The table lists the Sommerfeld coefficient, maximum instantaneous d-shell moment and quasiparticle mass enhancement of 11 crystals that contain molybdenum, calculated with PBEsol+DMFT in w2dynamics 1.1.5 on the bands of Quantum ESPRESSO 7.5. Crystal structures were relaxed beforehand with r2SCAN. DMFT describes the paramagnet at 600 K. Unlike the other columns, the mean atomic mass follows from the chemical formula rather than from calculation.

| crystal | structure | Sommerfeld coefficient γ (mJ/(K²·mol of atoms)) | max. instantaneous moment of a d shell (μB) | mean atomic mass (u) | mass enhancement |
|---|---|---|---|---|---|
| Ba2WMoO6 | Fm-3m | 4.40 | 2.255 | 65.04 | 3.5 |
| Ba2TiMoO6 | Fm-3m | 3.10 | 2.002 | 51.45 | 2.5 |
| TaMoO4 | Cmmm | 3.42 | 1.946 | 56.82 | 2.2 |
| Ca3HfMoO7 | I4mm | 1.39 | 1.893 | 42.22 | 2.1 |
| Pd2Mo | Immm | 1.80 | 1.845 | 102.93 | 1.2 |
| Zr3MoSi2 | Fmm2 | 1.62 | 1.795 | 70.97 | 1.0 |
| NbPt2Mo5 | P-4m2 | 3.48 | 1.784 | 120.35 | 1.1 |
| AlMo3 | Pm-3n | 1.11 | 1.755 | 78.71 | 1.1 |
| W3Mo2C5 | P-6m2 | 0.42 | 1.703 | 80.35 | 1.0 |
| TaWMoN3 | R3 | 1.27 | 1.684 | 83.79 | 1.1 |
| Ta3MoN4 | P-6m2 | 1.19 | 1.663 | 86.85 | 1.1 |

- Mean quasiparticle mass enhancement: 2.6 for the 4 crystals that contain oxygen, 1.1 for the rest.
- A larger maximum instantaneous d-shell moment is mostly accompanied by a larger quasiparticle mass enhancement.
- Zr3MoSi2 deviates from this trend: its maximum instantaneous d-shell moment (1.795 μB) exceeds that of TaWMoN3 (1.684 μB), yet its quasiparticle mass enhancement (1.0) is smaller than that of TaWMoN3 (1.1).